## Calculated band gap, density and effective electron mass for crystals of four elements

The table lists band gap, density and effective electron mass for 12 crystals of four elements, all calculated at the PBE level with VASP 6.6.1. Usually PBE gives band gaps below the measured ones.

| crystal | structure | band gap (eV) | density (g/cm³) | electron mass (mₑ) |
|---|---|---|---|---|
| Ga8SbAsP6 | Cm | 0.365 | 4.4 | 0.07 |
| ZrHf2SiSe8 | Cm | 0.649 | 5.6 | 0.40 |
| Zn4SnTeSe4 | R3m | 0.660 | 4.5 | 0.14 |
| Sc4AlGaN6 | Pmmn | 0.664 | 4.6 | 0.35 |
| Mg2ZrTiO6 | Fm-3m | 1.061 | 3.8 | 0.27 |
| ZnAlInO4 | R3m | 1.748 | 5.5 | 0.25 |
| YAlGa4N6 | P3m1 | 1.765 | 5.3 | 0.19 |
| LaGa2BiO6 | P-3m1 | 2.232 | 6.8 | 0.54 |
| RbLiBi2O4 | C2 | 2.247 | 5.7 | 0.65 |
| Rb2SrPbBr6 | P2_1/c | 2.658 | 3.9 | 0.39 |
| Sr7CaZr8O24 | Pm-3m | 3.305 | 5.1 | 0.51 |
| K2NaAlF6 | Fm-3m | 6.850 | 2.9 | 0.54 |

In general, band gap and effective electron mass go up together here, with a few departures. YAlGa4N6 and ZrHf2SiSe8 go against this: YAlGa4N6 has the larger band gap (1.765 eV against 0.649 eV), yet its effective electron mass is smaller, 0.19 mₑ against 0.40 mₑ.